We run VASP 6.6.1 with r2SCAN+rVV10 on 6 crystals of space group I-42d and report their calculated band gaps in the table. The crystal structures stem from an earlier PBEsol relaxation. The formula alone fixes the mean atomic mass, so the calculations do not affect it.

| crystal | mean atomic mass (u) | band gap (eV) |
|---|---|---|
| AgGaS2 | 60.4 | 1.333 |
| MgCdS2 | 50.2 | 2.711 |
| ZnGeP2 | 50.0 | 1.374 |
| SnSe2 | 92.2 | 1.408 |
| InAgSe2 | 95.2 | 0.295 |
| AgInTe2 | 119.5 | 0.525 |

The table places MgCdS2 at the top in band gap, with 2.711 eV, and InAgSe2 at the bottom, with 0.295 eV. A higher mean atomic mass tends to go with a smaller band gap in this set. MgCdS2 and ZnGeP2 run against this tendency: MgCdS2 has the higher mean atomic mass of the two (50.2 u against 50.0 u), yet its band gap, 2.711 eV, is larger than that of ZnGeP2, 1.374 eV.